### A table of work function, surface energy and mean nearest-neighbour distance for films with (11-20) faces that contain boron

What the table holds is the work function, surface energy and mean nearest-neighbour distance of 12 films with (11-20) faces that contain boron, and every value comes from a PBEsol calculation run in GPAW 26.7.0.

```
crystal,crystal structure,film,work function (eV),surface energy (J/m²),mean nearest-neighbour distance (Å)
GaBSb2(11-20),P3m1,6.0 Å,4.225,0.4,2.2272
AlB2Sb2As(11-20),P3m1,5.7 Å,5.081,1.0,2.2048
NbSi2B(11-20),R3m,4.7 Å,4.420,1.7,2.1836
GaBAs2(11-20),R3m,5.5 Å,5.064,0.7,2.1538
VGe2B(11-20),P3m1,7.2 Å,4.668,0.3,2.1099
InBP2(11-20),P3m1,5.4 Å,5.008,0.4,2.0831
YB2(11-20),P6/mmm,8.2 Å,3.077,2.3,2.0345
TaB2(11-20),P6/mmm,9.3 Å,4.817,2.7,1.9778
ScB2(11-20),P6/mmm,7.8 Å,3.733,3.3,1.9598
MoB2(11-20),P6/mmm,10.6 Å,5.329,2.5,1.9389
AlB2(11-20),P6/mmm,6.0 Å,4.899,2.4,1.9036
VReB4(11-20),P-6m2,7.1 Å,4.577,3.7,1.8599
```

Most of the time, the crystal with the higher surface energy is the one with the smaller mean nearest-neighbour distance. Not every pair fits. With 1.0 J/m², AlB2Sb2As(11-20) has a higher surface energy than VGe2B(11-20) (0.3 J/m²), and still its mean nearest-neighbour distance of 2.2048 Å is larger than that of VGe2B(11-20), 2.1099 Å. Next, NbSi2B(11-20) and InBP2(11-20) give us one more exception. Even though NbSi2B(11-20) has the higher surface energy (1.7 J/m², compared with 0.4 J/m² for InBP2(11-20)), the mean nearest-neighbour distance of NbSi2B(11-20) is larger, at 2.1836 Å against 2.0831 Å. If we look down the mean nearest-neighbour distance column, GaBSb2(11-20) has the largest mean nearest-neighbour distance, 2.2272 Å, while VReB4(11-20) has the smallest mean nearest-neighbour distance, 1.8599 Å.